The following values of minimum direct gaps were obtained from PBEsol calculations in SIESTA 5.4.2 for 7 crystals of space group Pmm2 that contain oxygen. All calculations use crystal structures that had previously been relaxed with r2SCAN. The mean atomic mass is not a result of the calculations, but follows directly from the formula.

| crystal | minimum direct gap (eV) | mean atomic mass (u) |
|---|---|---|
| ScNbPb2O6 | 2.3 | 65 |
| CaTi2PbO6 | 2.7 | 44 |
| Ba3ZrTi2O9 | 2.5 | 50 |
| ZrTiGe2O6 | 2.1 | 38 |
| NbPb2BiO6 | 1.7 | 81 |
| HfWO5 | 0.2 | 63 |
| HfSnPb2O6 | 2.7 | 81 |

For the 4 crystals that contain lead, the minimum direct gap averages 2.4 eV. The other crystals average 1.6 eV. The mean atomic mass and the minimum direct gap show no clear relation in this table.